# Density and volume per atom of crystals of space group R-3c that contain oxygen

The following table holds calculated values. It gives the density and volume per atom for 16 crystals of space group R-3c that contain oxygen. The calculations used PET-OMat-S in UPET. The formula of each crystal gives its mean atomic mass. No calculation is involved in that value.

| crystal | mean atomic mass (u) | density (g/cm³) | volume per atom (Å³) |
|---|---|---|---|
| TaAgO3 | 67.36 | 9.0 | 12.4 |
| Gd2O3 | 72.50 | 7.7 | 15.6 |
| In2O3 | 55.53 | 6.9 | 13.3 |
| WO3 | 57.96 | 6.7 | 14.3 |
| NdAlO3 | 43.84 | 6.7 | 10.9 |
| PrAlO3 | 43.18 | 6.5 | 11.0 |
| LaCrO3 | 47.78 | 6.5 | 12.2 |
| KBiO3 | 59.21 | 6.3 | 15.5 |
| SrSnO3 | 50.87 | 6.1 | 13.8 |
| LaScO3 | 46.37 | 5.7 | 13.6 |
| YScO3 | 36.37 | 4.7 | 12.8 |
| ScGaO3 | 32.54 | 4.5 | 12.0 |
| NiCO3 | 23.74 | 4.2 | 9.3 |
| ScAlO3 | 23.99 | 4.1 | 9.7 |
| CrBO3 | 22.16 | 4.1 | 9.1 |
| ScBO3 | 20.75 | 3.4 | 10.3 |

The table shows a tendency. The mean atomic mass mostly grows with the volume per atom. Compare SrSnO3 with TaAgO3. The volume per atom is larger for SrSnO3 (13.8 Å³ against 12.4 Å³). The mean atomic mass is lower for SrSnO3 (50.87 u against 67.36 u). This runs against the tendency. The tendency also fails for YScO3 and NdAlO3. Here YScO3 has a larger volume per atom (12.8 Å³ versus 10.9 Å³). Its mean atomic mass, however, is lower (36.37 u versus 43.84 u). Going down the group in ScBO3 10.3 Å³, ScAlO3 9.7 Å³, ScGaO3 12.0 Å³, the volume per atom neither rises nor falls all the way.